**Calculated lattice parameter a, Fermi velocity and bulk modulus of crystals of space group P-6m2 that contain nitrogen**

The table lists the lattice parameter a, Fermi velocity and bulk modulus of 9 crystals of space group P-6m2 that contain nitrogen. All values were calculated with r2SCAN in the unnamed plane-wave code.

```
crystal   a (Å)  mean Fermi velocity (×10⁵ m/s)  bulk modulus (GPa)
TaVN2    2.8527                             3.0              345.06
TiTaN2   2.9470                             3.8              320.17
HfWN2    2.9303                             2.9              314.63
Mo2AsN   3.0489                             4.6              256.39
ZrHfN2   3.1644                             4.8              267.12
ZrTaN2   3.0498                             4.6              303.53
TaMoN2   2.9072                             4.7              356.75
TaNbN2   2.9596                             4.3              345.83
VWN2     2.8168                             4.4              369.21
```

A higher bulk modulus usually means a smaller lattice parameter a in this table. The link is a tendency, not an exact one. One exception is TaNbN2 against HfWN2. TaNbN2 has the higher bulk modulus (345.83 GPa against 314.63 GPa). Yet its lattice parameter a is larger: 2.9596 Å against 2.9303 Å.